**How crystals of space group R3m that contain oxygen compare: density and Young's modulus**

Here are 6 crystals of space group R3m that contain oxygen with their density and Young's modulus. None of these numbers were measured. They come from PBEsol calculations run in CP2K.

```
crystal   density (g/cm³)  Young's modulus (GPa)
KPO3                2.284                  18.88
MgAlInO4            4.777                 175.58
RbIO3               4.782                  49.80
RbClO3              3.136                  26.95
KNbO3               4.581                 101.45
RbBrO3              3.905                  34.61
```

The Young's modulus ranges from 18.88 GPa for KPO3 up to 175.58 GPa for MgAlInO4. In most cases, the crystal with the higher Young's modulus also has the higher density. MgAlInO4 and RbIO3 go against the trend. The Young's modulus is 175.58 GPa for MgAlInO4 and 49.80 GPa for RbIO3. But the density is 4.777 g/cm³ for MgAlInO4 and 4.782 g/cm³ for RbIO3, so it is lower for MgAlInO4.